13 crystals of space group P-3m1, elastic constant C44, elastic constant C13 and formation energy. All values calculated with PET-OMAD-S in UPET 0.3.1.

| crystal | C44 (GPa) | C13 (GPa) | formation energy (eV/atom) |
|---|---|---|---|
| MgTl2C2 | 12 | 44 | 1.26 |
| NbSnC2 | 70 | 66 | 0.47 |
| Al2CuAg | 39 | 61 | 0.01 |
| AlIn2As3 | 41 | 56 | -0.11 |
| ZrCu2Sb2 | 23 | 39 | -0.24 |
| AlIn2N3 | 109 | 81 | -0.24 |
| SrZn2N2 | 87 | 74 | -0.40 |
| Al2CdPt | 6 | 45 | -0.41 |
| YNbBe2SiGe | 118 | 54 | -0.57 |
| CaMg2Bi2 | 26 | 19 | -0.58 |
| HfNbAlC | 109 | 91 | -0.64 |
| Sc5InN6 | 115 | 96 | -1.71 |
| Zr2HfN3 | 187 | 185 | -1.97 |

Of the crystals listed, Zr2HfN3 has the highest elastic constant C13 and CaMg2Bi2 the lowest. Crystals with a higher elastic constant C13 mostly have a higher elastic constant C44 as well. Compare SrZn2N2 and YNbBe2SiGe: elastic constant C13 74 GPa against 54 GPa, elastic constant C44 87 GPa against 118 GPa. Here the higher elastic constant C13 comes with an elastic constant C44 that is lower. Crystals that contain nitrogen (4 of them) average 109 GPa in elastic constant C13. The remaining crystals average 53 GPa.